Below, 9 crystals that contain potassium are compared by their effective electron mass and formation energy, each calculated with PBE as implemented in GPAW 26.7.0.

```
crystal     structure  electron mass (mₑ)  formation energy (eV/atom)
Cs3K2Cl5       P4/mmm                0.38                      −1.937
KLuTeSe          Pmm2                0.41                      −1.267
KNaTaNbO6        Pmmm                0.41                      −2.572
K2CuSb           Cmcm                0.42                      −0.330
CsK3Cl4         Pm-3m                0.46                      −1.973
RbKPd3Te4        Fdd2                0.51                      −0.640
K2Si2Pb2O7        P-3                0.56                      −2.086
KInF4          I4/mcm                0.59                      −2.560
KHfPBr2         P-6m2                1.18                      −1.225
```

Among these crystals, KHfPBr2 has the largest effective electron mass at 1.18 mₑ, while Cs3K2Cl5 has the smallest at 0.38 mₑ. We find no consistent pattern linking the effective electron mass to the formation energy in this table.